**Computed band gap, formation energy and volume per atom of crystals of space group Cm that contain oxygen**

The band gap, formation energy and volume per atom shown here for 13 crystals of space group Cm that contain oxygen come from LDA calculations run in SIESTA 5.4.2.

```
crystal     band gap (eV)  formation energy (eV/atom)  volume per atom (Å³)
Mg3CuO4               0.0                      −2.522                  10.8
Ta2NbWO6              0.0                      −2.620                  10.9
Mg3ZnO4               2.3                      −2.812                  10.9
MgGeO2                1.1                      −2.113                  11.5
Li3TaNb2O9            2.4                      −2.915                  12.0
Mg3CdO4               1.4                      −2.638                  12.0
YSc2InO6              3.2                      −3.415                  12.6
Ir2WMoO10             0.0                      −1.728                  12.7
Mg3HgO4               0.7                      −2.449                  12.9
Sc2TaNbO8             3.2                      −3.572                  13.3
TaNb3O10              1.5                      −3.157                  13.5
BaSrZrHfO6            3.6                      −3.854                  13.7
In2Cd3SnO8            0.0                      −1.591                  14.0
```

The series Mg3ZnO4 2.3 eV, Mg3CdO4 1.4 eV, Mg3HgO4 0.7 eV changes one element down a group, and each step lowers the band gap. In most cases, the crystals whose formation energy is higher have a smaller band gap. Compared with Ta2NbWO6, MgGeO2 has the higher formation energy (−2.113 eV/atom against −2.620 eV/atom), yet its band gap, at 1.1 eV against 0.0 eV, is larger.

LDA usually gives volumes slightly smaller than measured, and so densities slightly too high.